We ran PBEsol calculations in FLEUR MaX-R8.1 for 13 crystals of space group I4/mmm, and the table gives their effective hole mass and band gap. The mean atomic mass needs no calculation, since the formula already fixes it.

| crystal | hole mass (mₑ) | band gap (eV) | mean atomic mass (u) |
|---|---|---|---|
| Y2InN3 | 0.37 | 0.676 | 55.78 |
| Mg2CdPbF8 | 2.57 | 3.749 | 43.35 |
| Sc2SeO2 | 0.48 | 1.146 | 40.18 |
| BaO2 | 2.65 | 2.104 | 56.44 |
| Lu2InN3 | 0.31 | 0.398 | 84.46 |
| Li3SbO4 | 1.16 | 1.909 | 25.82 |
| SrO2 | 2.32 | 2.786 | 39.87 |
| Ca2SiO4 | 1.12 | 4.267 | 24.61 |
| Al2TlAgF8 | 1.21 | 2.957 | 43.18 |
| In2Pb3O5F2 | 0.77 | 1.879 | 80.77 |
| YSc2GaN4 | 0.41 | 0.433 | 38.07 |
| Y2TeO2 | 0.41 | 1.019 | 67.48 |
| Sr4As2O | 0.35 | 1.087 | 73.76 |

- No crystal here exceeds the effective hole mass of BaO2, which is 2.65 mₑ, and none falls below that of Lu2InN3, which is 0.31 mₑ.
- Crystals with a larger band gap mostly have a larger effective hole mass as well.
- An exception appears with Ca2SiO4 (band gap 4.267 eV, effective hole mass 1.12 mₑ) and BaO2 (band gap 2.104 eV, effective hole mass 2.65 mₑ): the crystal with the larger band gap, Ca2SiO4, has the smaller effective hole mass.